We run HSE06 calculations in the unnamed plane-wave code on 9 zirconium-doped crystals and collect their density of states near the Fermi level, substitution energy and change in volume per atom in the table below.

```
crystal  crystal structure                      defect  DOS within 0.4 eV of the Fermi level (states/eV per atom)  substitution energy (eV)  change in volume (%)
Ti5Se4                I4/m  Zr-doped, cell of 27 atoms                                                       0.54                       0.0                  1.77
Ti2Pd               I4/mmm  Zr-doped, cell of 27 atoms                                                       0.51                       0.2                  1.51
Ru                     hcp  Zr-doped, cell of 36 atoms                                                       0.63                      -0.4                  1.50
NbIr                P4/mmm  Zr-doped, cell of 32 atoms                                                       0.65                      -0.4                  0.74
HfB2                P6/mmm  Zr-doped, cell of 24 atoms                                                       0.09                      -0.1                  0.37
Hf2Ge               I4/mcm  Zr-doped, cell of 24 atoms                                                       0.30                      -0.2                  0.19
Hf5N4                 R-3m  Zr-doped, cell of 36 atoms                                                       0.35                      -0.2                  0.14
HfN              rock salt  Zr-doped, cell of 54 atoms                                                       0.25                      -0.2                  0.11
Au5Sn                  R32  Zr-doped, cell of 24 atoms                                                       0.27                      -1.5                 -0.41
```

When the density of states near the Fermi level goes up, the change in volume per atom mostly goes up with it. Not every pair follows it. Zr-doped NbIr has a density of states near the Fermi level of 0.65 states/eV per atom and Zr-doped Ti5Se4 one of 0.54 states/eV per atom, but the change in volume per atom of Zr-doped NbIr is 0.74 %, which is smaller than the 1.77 % of Zr-doped Ti5Se4. Group the 4 crystals that contain hafnium together, and their mean density of states near the Fermi level comes to 0.25 states/eV per atom. The rest come to 0.52 states/eV per atom.